The density of states near the Fermi level, distance to the site's neighbours and change in volume per atom of 7 point defects in crystals that contain nitrogen, calculated at the HSE06 level with the unnamed code, are listed in the table.

| crystal | crystal structure | defect | DOS within 0.4 eV of the Fermi level (states/eV per atom) | mean distance to neighbours (Å) | change in volume (%) |
|---|---|---|---|---|---|
| Al3AsN2 | I-4m2 | 11.1% Se, −0.75% biaxial strain in the (001) plane | 0.07 | 2.40 | 0.633 |
| ZrN | rock salt | 3.7% Li | 0.23 | 2.30 | -0.469 |
| ZrHfN2 | P-6m2 | W-doped, cell of 36 atoms | 0.21 | 2.21 | -1.142 |
| Hf2TiN3 | P2_1/m | 25% Zr | 0.29 | 2.26 | 0.345 |
| MoN | P6_3mc | Mn-doped, cell of 32 atoms | 0.28 | 2.12 | -1.129 |
| TiN | rock salt | Gd-doped, cell of 32 atoms | 0.27 | 2.26 | 3.984 |
| NbN | NiAs type | 25% F | 0.43 | 2.52 | 8.459 |

The upper end of the change in volume per atom range is occupied by NbN with 25% F (8.459 %) and the lower end by W-doped ZrHfN2 (-1.142 %). As a general tendency, crystals whose distance to the site's neighbours is larger also have a larger change in volume per atom. This tendency is not followed by ZrN with 3.7% Li and Gd-doped TiN. Although the distance to the site's neighbours of ZrN with 3.7% Li is larger (2.30 Å against 2.26 Å), its change in volume per atom of -0.469 % is smaller than the 3.984 % of Gd-doped TiN.